## Minimum optical phonon frequency, mean nearest-neighbour distance, maximum zone-centre phonon frequency without LO shift and minimum direct gap of crystals of three elements

The table below gives the minimum optical phonon frequency, mean nearest-neighbour distance, maximum zone-centre phonon frequency without LO shift and minimum direct gap of 13 crystals of three elements. I calculated all values with r2SCAN+rVV10 in VASP.

| crystal | structure | min. optical phonon at Γ (cm⁻¹) | mean nearest-neighbour distance (Å) | max. phonon at Γ, no LO shift (cm⁻¹) | minimum direct gap (eV) |
|---|---|---|---|---|---|
| WMoO4 | P-6m2 | 30 | 2.04 | 743.08 | 1.45 |
| AlB2N3 | Fmm2 | 46 | 1.51 | 1215.97 | 4.18 |
| MoAsBr | R3m | 145 | 2.57 | 315.18 | 0.96 |
| HgSnS2 | R3m | 21 | 2.59 | 306.30 | 1.24 |
| HfNCl | R-3m | 110 | 2.31 | 642.68 | 2.87 |
| GeSb2Te4 | R3m | 35 | 2.97 | 182.86 | 0.28 |
| MgHgS2 | R3m | −26 | 2.49 | 365.16 | 1.14 |
| Ge2As2Te5 | P-3m1 | −74 | 2.89 | 195.58 | 0.41 |
| SiHCl2 | P2_1/c | 35 | 1.76 | 2266.65 | 4.98 |
| Ga2TeS | P-6m2 | 14 | 2.46 | 318.57 | 0.29 |
| GaInSe2 | P-3m1 | 15 | 2.56 | 272.98 | 0.92 |
| GaInS2 | R3m | 61 | 2.43 | 330.91 | 1.45 |
| HfSeS | P2_1/m | 59 | 2.57 | 314.24 | 1.22 |

The minimum direct gap ranges from 0.28 eV for GeSb2Te4 to 4.98 eV for SiHCl2. The table shows a general trend of larger minimum direct gaps in crystals with higher maximum zone-centre phonon frequencies without LO shift. Compared with HgSnS2, Ga2TeS has a higher maximum zone-centre phonon frequency without LO shift, 318.57 cm⁻¹ against 306.30 cm⁻¹. Its minimum direct gap, however, is smaller: 0.29 eV for Ga2TeS and 1.24 eV for HgSnS2.

I list imaginary phonon frequencies in the table as negative numbers. Wherever one appears, the structure is not stable in this form.